Calculated minimum direct gap and surface energy for films with (110) faces that contain nitrogen

The minimum direct gap and surface energy shown here were calculated for 13 films with (110) faces that contain nitrogen with GPAW at the r2SCAN level.

\begin{tabular}{lrrrr}
\hline
crystal & crystal structure & film & minimum direct gap (eV) & surface energy (J/m²) \\
\hline
BN(110) & zinc blende & 7.7 Å & 3.73 & 3.0 \\
NbN(110) & I4\_1md & 5.1 Å & 0.39 & 3.0 \\
AlN(110) & zinc blende & 13.9 Å & 3.46 & 2.5 \\
YN(110) & rock salt & 10.3 Å & 1.01 & 2.3 \\
Al2InN3(110) & Cmc2\_1 & 9.8 Å & 2.04 & 2.1 \\
Si2N2O(110) & Cmc2\_1 & 18.9 Å & 4.57 & 2.0 \\
CuSi2N3(110) & Cmc2\_1 & 14.2 Å & 2.36 & 1.7 \\
CuPN2(110) & I-42d & 9.3 Å & 1.89 & 1.6 \\
InN(110) & zinc blende & 5.3 Å & 0.88 & 1.6 \\
Ge2N2O(110) & Cmc2\_1 & 9.8 Å & 2.70 & 1.5 \\
ScInN2(110) & P4/mmm & 9.1 Å & 0.92 & 1.1 \\
H4BrN(110) & P-43m & 8.4 Å & 4.34 & 0.2 \\
NaNO2(110) & Imm2 & 14.8 Å & 2.85 & 0.2 \\
\hline
\end{tabular}

The table shows no clear relation between minimum direct gap and surface energy.